### Table of elastic constant C44, elastic constant C12 and estimated Vickers hardness for crystals of space group I-4

This entry gives elastic constant C44, elastic constant C12 and estimated Vickers hardness for 7 crystals of space group I-4. The values come from PET-OMat-S calculations in UPET 0.3.1.

| crystal | C44 (GPa) | C12 (GPa) | estimated Vickers hardness (GPa) |
|---|---|---|---|
| Si4SnC5 | 197.2 | 79.8 | 23 |
| Al2GaBN4 | 192.2 | 149.2 | 22 |
| SiGe5N8 | 150.1 | 151.5 | 16 |
| Si9C | 83.5 | 52.6 | 10 |
| Si9Sn | 65.1 | 43.6 | 8 |
| Si4Ge5Sn | 56.9 | 34.3 | 7 |
| Ga5As4P | 51.2 | 35.9 | 6 |

There is a tendency here. Crystals with a higher elastic constant C12 usually have a higher estimated Vickers hardness. SiGe5N8 goes against this: its elastic constant C12 is higher than that of Si4SnC5 (151.5 GPa against 79.8 GPa), yet its estimated Vickers hardness is lower (16 GPa against 23 GPa). The elastic constant C12 of SiGe5N8 is 151.5 GPa, the highest here. The elastic constant C12 of Si4Ge5Sn is 34.3 GPa, the lowest here.